For 13 crystals with the cubic perovskite structure, the density and lattice parameter a given here were obtained from PBE calculations carried out with VASP 6.6.1. The mean atomic mass is fixed by the formula of each crystal and is therefore not a calculated quantity.

| crystal | mean atomic mass (u) | density (g/cm³) | a (Å) |
|---|---|---|---|
| BeHF3 | 13.40 | 2.73 | 3.44 |
| RbCdF3 | 50.97 | 4.64 | 4.50 |
| MnIrB3 | 55.92 | 6.86 | 4.07 |
| TiWSi3 | 63.19 | 5.13 | 4.68 |
| YWF3 | 65.95 | 6.90 | 4.30 |
| CuAuS3 | 71.34 | 6.26 | 4.56 |
| CsPbF3 | 79.42 | 5.60 | 4.90 |
| PtTeS3 | 83.77 | 6.68 | 4.70 |
| NbPdSe3 | 87.25 | 6.45 | 4.83 |
| ZrCrSb3 | 101.70 | 5.00 | 5.53 |
| NaTiPt3 | 131.22 | 10.03 | 4.77 |
| PtSiPb3 | 168.95 | 8.86 | 5.41 |
| SrHgIr3 | 172.97 | 11.33 | 5.02 |

Of all the crystals in the table, ZrCrSb3 shows the largest lattice parameter a (5.53 Å) and BeHF3 the smallest (3.44 Å). There is a general tendency for the mean atomic mass to be higher in crystals whose lattice parameter a is larger. This is not without exceptions. CsPbF3, whose lattice parameter a of 4.90 Å is larger than that of NaTiPt3 (4.77 Å), has a mean atomic mass of 79.42 u, which is lower than the 131.22 u of NaTiPt3.